## Calculated values of volume per atom, band gap and formation energy across crystals that contain lead

The table below lists the volume per atom, band gap and formation energy of 14 crystals that contain lead, calculated with r2SCAN+rVV10 in VASP 6.6.1.

```
crystal,structure,volume per atom (Å³),band gap (eV),formation energy (eV/atom)
GePb3Se4,C2/m,30.1,0.2,-0.3744
SiPbC2,P-6m2,18.2,0.0,1.5274
SiPb2C,P-6m2,27.7,0.0,1.6935
LaPbBi2,P4/mmm,30.8,0.0,-0.6218
BePbS2,P-6m2,24.7,1.4,-0.6613
MgPbS2,R3m,27.8,1.4,-1.0246
PbPTe3,R-3,34.0,1.1,-0.1221
Ag2PbAsI,P3m1,27.4,0.7,-0.1980
SnPbCl4,R-3m,29.4,2.5,-1.2477
PbHCl2,P2_1/c,25.6,1.0,-0.6882
PbSbAsO6,P312,13.6,2.6,-1.5699
TiSnPb2O6,P4/mmm,12.7,2.2,-2.1776
PbSb,P4/mmm,30.9,0.0,0.0761
Si4Ge2PbC3,R3m,15.1,0.0,0.1220
```

On the whole, the formation energy tends to fall as the band gap rises. PbPTe3 and LaPbBi2 go against this tendency. PbPTe3 has the larger band gap (1.1 eV against 0.0 eV), yet its formation energy is higher (-0.1221 eV/atom against -0.6218 eV/atom). For the 3 entries that contain silicon, the mean formation energy comes to 1.1143 eV/atom. For all other entries it is -0.7827 eV/atom.